Calculations with rev-vdW-DF2 in CP2K 2026.2 give the work function and density of states near the Fermi level for each of the 7 films that contain titanium in the table. These calculations use structures that had already been relaxed with PBEsol.

```
crystal	crystal structure	film	work function (eV)	DOS within 0.2 eV of the Fermi level (states/eV per atom)
TiSi(001)	Pnma	7.4 Å	4.2	1.0
Ti2ZnPd(110)	P4/mmm	9.0 Å	4.8	1.5
Ti3AlN4(11-20)	P3m1	6.4 Å	3.6	0.4
Ti2BC(100)	P2_1/m	13.1 Å	3.5	0.3
TiWSi2Ge2(110)	F222	8.2 Å	4.3	0.6
Ti2N(001)	I4_1/amd	11.0 Å	3.7	0.6
Hf2TiN3(001)	Immm	4.7 Å	3.8	0.7
```

The work function mostly follows the density of states near the Fermi level: crystals with a higher density of states near the Fermi level generally show a larger work function. Not every pair follows the tendency. Hf2TiN3(001) has the higher density of states near the Fermi level (0.7 states/eV per atom, compared with 0.6 states/eV per atom for TiWSi2Ge2(110)), yet its work function is smaller (3.8 eV, compared with 4.3 eV). The highest density of states near the Fermi level belongs to Ti2ZnPd(110), at 1.5 states/eV per atom. The lowest density of states near the Fermi level belongs to Ti2BC(100), at 0.3 states/eV per atom.